Table of defect formation energy and gap between filled and empty levels for point defects in crystals that contain silicon

Listed here are 13 point defects in crystals that contain silicon with their defect formation energy and gap between filled and empty levels. These are calculated values, obtained with PBE in Quantum ESPRESSO, not measurements.

\begin{tabular}{lrrrr}
\hline
crystal & crystal structure & defect & defect formation energy (eV) & gap between filled and empty levels (eV) \\
\hline
TiPtSi & half-Heusler & Ti-on-Pt antisite, cell of 24 atoms & 4.7 & 0.000 \\
SiGe2 & P3m1 & Si interstitial, cell of 37 atoms & 3.5 & 0.000 \\
Na2MgSiO4 & Pc & O vacancy (site 2 of 4), cell of 31 atoms & 5.9 & 2.755 \\
HfPdSi & Pnma & Hf vacancy, cell of 23 atoms & 3.8 & 0.000 \\
Si3Ge3N8 & P-6 & N vacancy (next to 3 Si), cell of 27 atoms & 5.4 & 0.000 \\
Si2N2O & Cmc2\_1 & Si vacancy, cell of 29 atoms & 12.5 & 0.276 \\
Mg4SiGe & P4/mmm & Ge-on-Si antisite, cell of 24 atoms & -0.3 & 0.082 \\
HfSiC2 & R3m & Hf-on-Si antisite, +2.25\% biaxial strain in the (0001) plane, cell of 28 atoms & -1.0 & 1.020 \\
SiGe3O8 & C2 & Ge interstitial, cell of 25 atoms & 1.9 & 2.583 \\
SiGeO4 & I-4 & Ge-on-Si antisite, cell of 30 atoms & 3.5 & 4.348 \\
RbAlSiO4 & P6\_3 & Si vacancy, cell of 41 atoms & 15.7 & 0.000 \\
Si7Ge5 & Cm & Ge vacancy (site 2 of 5), cell of 23 atoms & 2.8 & 0.000 \\
Zr2SiGeO8 & I-4 & Si-on-Zr antisite (site 2 of 2), cell of 24 atoms & 5.4 & 2.788 \\
\hline
\end{tabular}

Sorting the table by the defect formation energy leaves the gap between filled and empty levels without any clear pattern. For the 6 crystals that contain oxygen, the mean defect formation energy comes to 7.5 eV. The remaining crystals give a mean of 2.7 eV. The highest defect formation energy in the table belongs to the Si vacancy in RbAlSiO4 (15.7 eV). The lowest defect formation energy belongs to the Hf-on-Si antisite in HfSiC2 (-1.0 eV).